## Table of change in volume per atom and distance to the site's neighbours for sodium-doped crystals that contain nitrogen

The table below lists the change in volume per atom and distance to the site's neighbours of 10 sodium-doped crystals that contain nitrogen, calculated with MACE-MPA-0 in MACE.

| crystal | crystal structure | defect | change in volume (%) | mean distance to neighbours (Å) |
|---|---|---|---|---|
| Ca2Mg4AsN3 | Cm | Na-doped, cell of 30 atoms | -0.57 | 2.69 |
| KAuC2N2 | R-3 | Na-doped, cell of 36 atoms | -4.16 | 2.62 |
| SiN2 | Pa-3 | Na-doped, cell of 48 atoms | 2.11 | 2.16 |
| Mg4ZrN4 | P-43m | Na-doped, cell of 36 atoms | 1.34 | 2.26 |
| CaMgC2N4 | C2/m | Na-doped, cell of 32 atoms | 0.95 | 2.52 |
| ZrHfTi2N4 | P2/m | Na-doped, cell of 32 atoms | -0.45 | 2.30 |
| Si2N2O | Cmc2_1 | Na-doped, cell of 30 atoms | 1.12 | 2.34 |
| HfTiN2 | P4/mmm | Na-doped, cell of 32 atoms | -0.42 | 2.24 |
| MoN | P6_3mc | Na-doped, cell of 32 atoms | 1.14 | 2.24 |
| HfTiBN | R3m | Na-doped, cell of 28 atoms | 0.73 | 2.43 |

The data suggest an inverse link between distance to the site's neighbours and change in volume per atom, in the sense that a smaller change in volume per atom is mostly found together with a larger distance to the site's neighbours. The trend does not hold for all pairs. The distance to the site's neighbours of Na-doped CaMgC2N4 is larger than that of Na-doped ZrHfTi2N4 (2.52 Å against 2.30 Å), but its change in volume per atom is larger (0.95 % against -0.45 %). For the rest of the table the mean distance to the site's neighbours is 2.33 Å, whereas for the 3 crystals that contain magnesium it is 2.49 Å. Among the entries, Na-doped Ca2Mg4AsN3 has the largest distance to the site's neighbours, at 2.69 Å, and Na-doped SiN2 has the smallest distance to the site's neighbours, at 2.16 Å.